For 11 crystals of four elements, Young's modulus and volume per atom were calculated with PET-OMat-S using UPET 0.3.1. The results are given below.

| crystal | Young's modulus (GPa) | volume per atom (Å³) |
|---|---|---|
| BiSbTe2Se (Cm) | 15 | 34.538 |
| Mg2ZnCdS4 (P3m1) | 55 | 23.123 |
| Zn3Hg3SeS5 (P3m1) | 59 | 24.016 |
| Al2GaIn5As8 (Pm) | 74 | 27.236 |
| Zr10CuAuSn6 (P-31m) | 154 | 21.646 |
| ZrTiNi8As4 (Cmmm) | 162 | 13.147 |
| Y2Al3Ga3N8 (Pm) | 178 | 12.856 |
| MnFeCoNi5 (P4/mmm) | 198 | 11.094 |
| Ta2NbMnO8 (Imm2) | 200 | 12.231 |
| Hf2TaWN2 (P4mm) | 214 | 14.205 |
| YSc2In3N6 (C2) | 238 | 12.840 |

Where the volume per atom is larger, the Young's modulus is usually lower. The tendency does not hold for Al2GaIn5As8 compared with Mg2ZnCdS4. With volume per atom values of 27.236 Å³ and 23.123 Å³, their Young's moduli are 74 GPa and 55 GPa, so the Young's modulus of Al2GaIn5As8 is higher. Mean volume per atom: 13.300 Å³ for the 3 crystals that contain nitrogen, 20.879 Å³ for the remaining ones.